Computed effective hole mass and minimum direct gap: crystals that contain bismuth

For 6 crystals that contain bismuth, the effective hole mass and minimum direct gap were calculated with rSCAN. The calculations were run in VASP, and the results are collected in the table. The crystal structures had been relaxed with PBEsol before these calculations. Unlike the other columns, the mean atomic mass follows directly from the formula.

| crystal | structure | mean atomic mass (u) | hole mass (mₑ) | minimum direct gap (eV) |
|---|---|---|---|---|
| AgBiTeSe | R3m | 130.86 | 0.288 | 1.0 |
| BaLiBi | P-6m2 | 117.75 | 0.138 | 0.7 |
| AgBi2S3Br | P2_1/m | 100.27 | 0.559 | 1.6 |
| LiBiO3 | R-3 | 52.78 | 2.892 | 1.8 |
| ScFe2BiO6 | R3 | 46.16 | 1.485 | 1.6 |
| ScAl2BiO6 | P-3m1 | 40.39 | 1.326 | 2.9 |

In general, the minimum direct gap is smaller where the mean atomic mass is higher. This does not hold for every pair. AgBiTeSe has a higher mean atomic mass than BaLiBi (130.86 u against 117.75 u), but a larger minimum direct gap (1.0 eV against 0.7 eV).

Of all crystals in the table, BaLiBi has the smallest minimum direct gap (0.7 eV) and ScAl2BiO6 the largest (2.9 eV). The 3 crystals that contain oxygen have a mean minimum direct gap of 2.1 eV, the others one of 1.1 eV.